# Table of electron affinity and surface energy relative to the bulk and H2 for films that contain tin

For 12 films that contain tin, the electron affinity and surface energy relative to the bulk and H2 were calculated at the PBEsol level using GPAW 26.7.0. The results are collected in the following table.

<table>
<tr><th>crystal</th><th>crystal structure</th><th>film</th><th>electron affinity (eV)</th><th>surface energy against bulk and H2 (J/m²)</th></tr>
<tr><td>Si3Sn(010)</td><td>Fmm2</td><td>4.8 Å, H-capped</td><td>4.0</td><td>0.31</td></tr>
<tr><td>Ge5Sn(010)</td><td>Imm2</td><td>12.4 Å, H-capped</td><td>3.9</td><td>0.39</td></tr>
<tr><td>Si5Sn(010)</td><td>Imm2</td><td>17.8 Å, H-capped</td><td>3.8</td><td>0.19</td></tr>
<tr><td>Si2Sn(010)</td><td>Imm2</td><td>6.1 Å, H-capped</td><td>3.8</td><td>0.31</td></tr>
<tr><td>SiGe2Sn(010)</td><td>Fmm2</td><td>4.9 Å, H-capped</td><td>3.7</td><td>0.45</td></tr>
<tr><td>SiSn(100)</td><td>Pmm2</td><td>14.7 Å, H-capped</td><td>3.7</td><td>0.21</td></tr>
<tr><td>Si4GeSn(010)</td><td>Imm2</td><td>6.0 Å, H-capped</td><td>3.6</td><td>0.22</td></tr>
<tr><td>Si3GeSn2(11-20)</td><td>P3m1</td><td>6.1 Å, H-capped</td><td>3.4</td><td>0.10</td></tr>
<tr><td>GeSn(100)</td><td>Pmma</td><td>4.3 Å, H-capped</td><td>3.4</td><td>0.37</td></tr>
<tr><td>SiGe3Sn2(010)</td><td>Cm</td><td>6.3 Å, H-capped</td><td>3.4</td><td>0.35</td></tr>
<tr><td>Ge3Sn(11-20)</td><td>R3m</td><td>4.2 Å, H-capped</td><td>3.3</td><td>0.35</td></tr>
<tr><td>SnC(11-20)</td><td>wurtzite</td><td>7.1 Å, H-capped</td><td>2.2</td><td>−0.21</td></tr>
</table>

No clear trend connects the electron affinity with the surface energy relative to the bulk and H2 for these crystals. The electron affinity ranges from 2.2 eV for SnC(11-20) to 4.0 eV for Si3Sn(010).